## Lattice parameter b and lattice parameter a for a set of crystals of space group Cmm2 that contain iridium

This entry covers 7 crystals of space group Cmm2 that contain iridium. Their lattice parameter b and lattice parameter a were calculated with MACE-MPA-0, using MACE 0.3.16. Unlike the other columns, the mean atomic mass follows directly from the formula.

```
crystal,b (Å),a (Å),mean atomic mass (u)
NbIr2RuO8,6.6191,6.59,58.9
Hf2VIrO8,6.7828,6.72,60.7
Al4CoCu2Ir,8.0366,5.05,60.8
Hf2NbIrO8,6.8799,6.83,64.2
Hf2TaIrO8,6.8540,6.81,71.5
Al7CoCu4Ir4,8.0469,5.12,79.4
NaYAg5Ir5,9.5254,5.43,134.4
```

- The lattice parameter b is largest for NaYAg5Ir5, with 9.5254 Å. It is smallest for NbIr2RuO8, with 6.6191 Å.
- In this table, the mean atomic mass tends to be higher where the lattice parameter b is larger.
- Al4CoCu2Ir has a larger lattice parameter b than Hf2TaIrO8, at 8.0366 Å against 6.8540 Å. Yet its mean atomic mass is lower, at 60.8 u against 71.5 u.
- The 4 crystals that contain oxygen have a mean lattice parameter b of 6.7839 Å. The others have a mean of 8.5363 Å.